### Computed formation energy and maximum atomic spin moment for crystals that contain vanadium

This entry records the formation energy and maximum atomic spin moment of 6 crystals that contain vanadium. The values came from PBE calculations run in Quantum ESPRESSO. The column for mean atomic mass came from the chemical formula alone, not from any calculation.

```
crystal	formation energy (eV/atom)	max. spin moment of an atom (μB)	mean atomic mass (u)
HfVO4 (P2_1/m)	-2.853	0.72	49
VO2 (I4_1/amd)	-2.327	0.87	28
VAl3N (Pm-3m)	0.043	0.92	29
TiNbV2O8 (Pm)	-2.569	1.00	31
VWO4 (P2_1/c)	-2.114	1.48	50
Hf2VWO8 (C2/m)	-2.736	1.75	60
```

The maximum atomic spin moment ranged from 0.72 μB for HfVO4 up to 1.75 μB for Hf2VWO8. Crystals with a larger maximum atomic spin moment mostly had a higher mean atomic mass as well. One case ran the other way: VAl3N, with the larger maximum atomic spin moment (0.92 μB against 0.72 μB for HfVO4), had a mean atomic mass of 29 u, lower than the 49 u of HfVO4.